This data set contains 14 crystals of three elements. For each, VASP with PBEsol provides the calculated maximum zone-centre phonon frequency without LO shift, mean nearest-neighbour distance, elastic constant C13 and elastic constant C44.

```
crystal,structure,"max. phonon at Γ, no LO shift (cm⁻¹)",mean nearest-neighbour distance (Å),C13 (GPa),C44 (GPa)
Sc3InN4,P4/mmm,611.4,2.23,119,143
Si2PbC3,I-4m2,746.8,1.96,116,141
FeCoNi,P3m1,285.2,2.46,113,49
SrHfCu10,P6/mmm,313.5,2.52,92,45
GeSn2N4,R3m,786.7,2.02,92,94
AgAuSn,I4/mmm,149.2,2.77,85,29
ScAuS2,R-3m,418.5,2.34,65,6
B5As2P3,R3m,792.7,1.97,43,135
BaAg2S2,P-3m1,258.9,2.71,43,12
GaInAs2,R3m,245.5,2.50,33,29
GaIn2Bi3,I-4m2,174.3,2.83,31,20
ScB2C2,P4/mbm,1420.6,1.71,14,65
K4SeS,R-3m,175.2,3.20,13,10
HfTeF2,P4/mmm,448.3,2.22,12,22
```

A higher elastic constant C44 generally goes with a smaller mean nearest-neighbour distance in this table. Compare AgAuSn with ScAuS2: AgAuSn has a higher elastic constant C44 (29 GPa against 6 GPa), and still its mean nearest-neighbour distance is larger (2.77 Å against 2.34 Å). The mean elastic constant C44 is 9 GPa among the 3 crystals that contain sulfur and 70 GPa among the others. Sc3InN4 has the highest elastic constant C44 in the table, at 143 GPa, and ScAuS2 has the lowest, at 6 GPa.